Effective hole mass, minimum direct gap and effective electron mass of crystals of space group Imm2

Using VASP 6.6.1, I obtained the effective hole mass, minimum direct gap and effective electron mass of 11 crystals of space group Imm2 at the rSCAN level. These calculated values are listed in the table. I took the crystal structures from earlier relaxations performed with r2SCAN.

```
crystal	hole mass (mₑ)	minimum direct gap (eV)	electron mass (mₑ)
YScBN3	1.200	1.15	0.4
Zr2Pb4Sb2O13	0.964	2.48	0.4
YScGaN3	0.498	2.02	0.4
Zn3TeSeS	0.290	1.58	0.1
B3SbAsP	0.229	0.68	0.3
Ga5As3P2	0.191	1.41	0.1
Ga2BAs2P	0.188	0.90	0.3
Al2GaSb2As	0.159	0.89	0.2
Al3Ga2Sb5	0.143	1.19	0.2
Ga2InAs2P	0.137	0.90	0.1
Ga3SbAsP	0.116	0.63	0.1
```

I find the largest effective hole mass for YScBN3 (1.200 mₑ) and the smallest effective hole mass for Ga3SbAsP (0.116 mₑ). I observe a general tendency for the effective electron mass to be larger in crystals whose effective hole mass is larger, with some exceptions. I find a departure from this tendency in Zn3TeSeS and Ga2BAs2P. The effective hole mass is 0.290 mₑ for Zn3TeSeS and 0.188 mₑ for Ga2BAs2P, so it is larger for Zn3TeSeS, yet the effective electron mass of Zn3TeSeS, 0.1 mₑ, is smaller than the 0.3 mₑ of Ga2BAs2P. The mean effective hole mass is 0.205 mₑ among the 7 crystals that contain gallium and 0.671 mₑ among those that do not. With effective hole masses of 0.191 mₑ and 0.188 mₑ, Ga5As3P2 and Ga2BAs2P are almost alike in this respect. Their effective electron masses, however, are distinctly different: 0.1 mₑ and 0.3 mₑ.